**Crystals of space group F-43m that contain carbon, calculated volume per atom and band gap**

Logged here are 6 crystals of space group F-43m that contain carbon with their volume per atom and band gap, computed at the r2SCAN level using VASP 6.6.1. Mean atomic masses are worked out from the formulae alone and are not part of the computed results.

```
crystal  mean atomic mass (u)  volume per atom (Å³)  band gap (eV)
GeSn14C                   109                31.689           0.00
GeCO4                      25                15.108           3.94
SiCO4                      17                13.235           6.28
Si7SnC8                    26                10.983           1.74
Si7PbC8                    31                11.181           1.83
Si7GeC8                    23                10.519           1.79
```

- Where the mean atomic mass is higher, the band gap is mostly smaller, though not in every case.
- It does not hold for GeCO4 against Si7GeC8: mean atomic mass 25 u against 23 u, but band gap 3.94 eV against 1.79 eV, so the band gap of GeCO4 is larger.
- The band gap is largest for SiCO4 (6.28 eV) and smallest for GeSn14C (0.00 eV).
- Replacing one element by its heavier neighbour in the same group does not shift the band gap consistently one way, as Si7GeC8 1.79 eV, Si7SnC8 1.74 eV, Si7PbC8 1.83 eV shows.